# Table of change in volume per atom and density of states near the Fermi level for point defects in crystals that contain nitrogen

Below are 15 point defects in crystals that contain nitrogen with their change in volume per atom and density of states near the Fermi level. I computed every value in the unnamed plane-wave code at the PBEsol level.

| crystal | crystal structure | defect | change in volume (%) | DOS within 0.4 eV of the Fermi level (states/eV per atom) |
|---|---|---|---|---|
| TaMoN2 | P-6 | V-doped, cell of 36 atoms | -0.81 | 0.49 |
| TiNbCN | P-6m2 | 16.7% Mn | -0.61 | 0.47 |
| ZrHfTiN3 | P3m1 | 25% Sc | -0.58 | 0.33 |
| Hf2Ti3CN4 | R-3m | V-doped, cell of 40 atoms | -0.44 | 0.36 |
| Nb5C2N3 | P-6m2 | 5% Ti | -0.42 | 0.45 |
| ZrN | rock salt | Hf-doped, cell of 32 atoms | -0.18 | 0.31 |
| Ba6NO3F2 | C2/m | K-doped, cell of 36 atoms | 0.11 | 0.16 |
| TiN | rock salt | O-doped, cell of 32 atoms | 0.34 | 0.39 |
| HfN | rock salt | 6.25% Cd | 0.94 | 0.28 |
| ZrHfCN | R3m | 6.25% Pb | 1.07 | 0.18 |
| Ti2CN | R-3m | F-doped, cell of 28 atoms | 1.48 | 0.33 |
| BaN2 | C2/c | C-doped, cell of 24 atoms | 1.50 | 0.48 |
| WN | WC type | 5.56% F | 2.21 | 0.46 |
| ZrTi4N5 | R-3m | 20% B | 3.61 | 0.37 |
| Hf2Ti3C2N3 | R3m | 11.1% Cl | 4.01 | 0.30 |

I could not find a clear link between the change in volume per atom and the density of states near the Fermi level in these data. With change in volume per atom values of 1.48 % and 1.50 %, F-doped Ti2CN and C-doped BaN2 are almost alike in this respect. Their density of states near the Fermi level values, 0.33 states/eV per atom and 0.48 states/eV per atom, are not. The change in volume per atom ranges from -0.81 % for V-doped TaMoN2 up to 4.01 % for Hf2Ti3C2N3 with 11.1% Cl.